Surface energy, mean nearest-neighbour distance and work function across films with (010) faces

Here we have 11 films with (010) faces, and for each one the table lists the surface energy, mean nearest-neighbour distance and work function, which we calculated with LDA in GPAW.

\begin{tabular}{lrrrrr}
\hline
crystal & crystal structure & film & surface energy (J/m²) & mean nearest-neighbour distance (Å) & work function (eV) \\
\hline
TiNbO4(010) & Cmmm & 10.0 Å & 0.79 & 1.9129 & 4.38 \\
Nb2S5(010) & Pmmn & 22.6 Å & 0.56 & 2.2491 & 5.63 \\
NiGe(010) & Pnma & 5.1 Å & 1.83 & 2.2833 & 4.80 \\
PdPtSe2S2(010) & P2\_1/c & 8.3 Å & 0.61 & 2.2956 & 5.45 \\
ScCoSi(010) & Pnma & 7.9 Å & 2.42 & 2.3479 & 4.38 \\
NiPtGe2(010) & Pmc2\_1 & 11.9 Å & 2.06 & 2.3680 & 4.99 \\
CaHfSi2(010) & Amm2 & 10.0 Å & 1.76 & 2.5896 & 3.82 \\
TiTaGe2(010) & Amm2 & 7.5 Å & 1.94 & 2.5978 & 4.00 \\
TiTaAl4(010) & Amm2 & 7.7 Å & 2.02 & 2.7075 & 4.55 \\
CaSn(010) & Cmcm & 22.6 Å & 0.50 & 3.0316 & 2.75 \\
Na3Pb2(010) & Cmmm & 5.3 Å & 0.39 & 3.1685 & 3.20 \\
\hline
\end{tabular}

If you sort by mean nearest-neighbour distance, the work function mostly goes down, so a larger mean nearest-neighbour distance tends to come with a smaller work function. Against the trend, NiPtGe2(010) has a larger mean nearest-neighbour distance than TiNbO4(010), 2.3680 Å against 1.9129 Å, and a work function that is larger, 4.99 eV against 4.38 eV. For mean nearest-neighbour distance, the two ends are Na3Pb2(010) at 3.1685 Å and TiNbO4(010) at 1.9129 Å.